### Table of c/a ratio and density for crystals of space group P6_3/mmc

PBEsol calculations in the unnamed plane-wave code gave the c/a ratio and density listed here for 6 crystals of space group P6_3/mmc. The mean atomic mass was derived from the formula alone.

```
crystal  mean atomic mass (u)    c/a  density (g/cm³)
Re3Pd                   166.3  0.799            19.20
NbN                      53.5  3.764             8.37
Rb3Sb                    94.5  1.770             3.30
CoAgO2                   49.7  4.308             7.71
ZrP                      61.1  3.409             5.60
MoS2                     53.4  3.766             5.42
```

Of the crystals listed, CoAgO2 had the largest c/a ratio, 4.308, and Re3Pd the smallest c/a ratio, 0.799. The two rankings, by c/a ratio and by mean atomic mass, ran exactly opposite.